## Calculated density and Young's modulus for crystals of space group P2_1/c that contain oxygen

For 9 crystals of space group P2_1/c that contain oxygen, density and Young's modulus were computed using MACE-MPA-0 in MACE, and the results are collected below.

```
crystal    density (g/cm³)  Young's modulus (GPa)
SrSc2ZrO6             3.99                 102.71
CaSc2ZrO6             4.01                 155.99
YScTi2O6              4.49                 145.46
Ge2O3                 5.53                 132.53
Y2ZrCdO6              5.57                 127.87
La2MgZrO6             5.96                 172.66
Cd2SiGeO6             6.91                 265.13
VWO4                  7.09                 179.15
IrWO4                10.47                 192.59
```

Between SrSc2ZrO6 (3.99 g/cm³) and IrWO4 (10.47 g/cm³) lies the whole spread of density in this table. In general, density and Young's modulus go up together here, with a few departures. Y2ZrCdO6 and CaSc2ZrO6 go against this: Y2ZrCdO6 has the higher density (5.57 g/cm³ against 4.01 g/cm³), yet its Young's modulus is lower, 127.87 GPa against 155.99 GPa. Splitting the table, the 3 crystals that contain scandium give a mean density of 4.16 g/cm³, and the remaining ones 6.92 g/cm³.